### Table: mean nearest-neighbour distance and surface energy for films with (110) faces that contain palladium

The following table gives the mean nearest-neighbour distance and surface energy of 14 films with (110) faces that contain palladium. Every value in it was calculated with MEAM in LAMMPS.

```
crystal      crystal structure    film  mean nearest-neighbour distance (Å)  surface energy (J/m²)
Pd8Mo(110)              I4/mmm  11.6 Å                                 2.72                   1.62
Ti3Pd5(110)             P4/mmm   7.0 Å                                 2.67                   2.06
Pd(110)                    fcc   5.6 Å                                 2.67                   1.73
FePd(110)               P4/mmm   7.6 Å                                 2.62                   2.06
NiPd(110)               P4/mmm  11.3 Å                                 2.60                   1.72
CoPd(110)                 Pmmm   8.5 Å                                 2.53                   1.72
Co3Pd2(110)             I4/mmm   5.5 Å                                 2.51                   2.17
Ni3Pd(110)                Pmmm   4.1 Å                                 2.48                   1.51
Fe3Pd(110)               Fm-3m   6.2 Å                                 2.48                   1.78
Co3Pd(110)                Pmmm   8.3 Å                                 2.48                   1.99
Ni3Pd2(110)             I4/mmm   3.8 Å                                 2.47                   1.80
Co2Pd(110)              I4/mmm   7.4 Å                                 2.45                   2.14
Co5Pd(110)              P4/mmm   7.2 Å                                 2.41                   2.18
AlPd(110)                P2_13   3.4 Å                                 2.33                   1.22
```

Of the crystals in the table, Pd8Mo(110) has the largest mean nearest-neighbour distance (2.72 Å) and AlPd(110) the smallest (2.33 Å). If there is a connection between surface energy and mean nearest-neighbour distance in these crystals, the table does not show it clearly.